For 16 crystals that contain oxygen, we calculated the elastic constant C44 and Young's modulus with PBEsol in VASP 6.6.1, and the results are collected in the table below.

| crystal | structure | C44 (GPa) | Young's modulus (GPa) |
|---|---|---|---|
| NbGaPb2O6 | P4/mmm | 88 | 236 |
| LuTaO4 | I4_1/amd | 7 | 80 |
| ThTeO | P4/nmm | 78 | 157 |
| MgSc4ZnO8 | F-43m | 91 | 195 |
| CdSnO2 | I4mm | 20 | 59 |
| Ba2TaBiO6 | Fm-3m | 40 | 156 |
| WSeO6 | P4mm | 40 | 166 |
| NaNbO3 | cubic perovskite | 76 | 274 |
| Zn3CdO4 | P3m1 | 23 | 86 |
| K2Na2I2O | I4/mmm | 4 | 19 |
| CaSeO4 | I4_1/a | 38 | 106 |
| YScO3 | R-3 | 73 | 185 |
| Sr2TaAlO6 | P4/mmm | 113 | 292 |
| Rb3NbO8 | I-42m | 10 | 38 |
| Sc2Ti2O7 | Fd-3m | 84 | 261 |
| La2SeO2 | P-3m1 | 62 | 131 |

Of all entries, Sr2TaAlO6 has the highest elastic constant C44 (113 GPa) and K2Na2I2O the lowest (4 GPa). Crystals with a higher Young's modulus tend to have a higher elastic constant C44 as well.

Exceptions do occur. NaNbO3 has a higher Young's modulus than MgSc4ZnO8 (274 GPa against 195 GPa), yet its elastic constant C44 is lower (76 GPa against 91 GPa). For the 3 entries that contain scandium, the mean elastic constant C44 is 83 GPa, against 46 GPa for the others.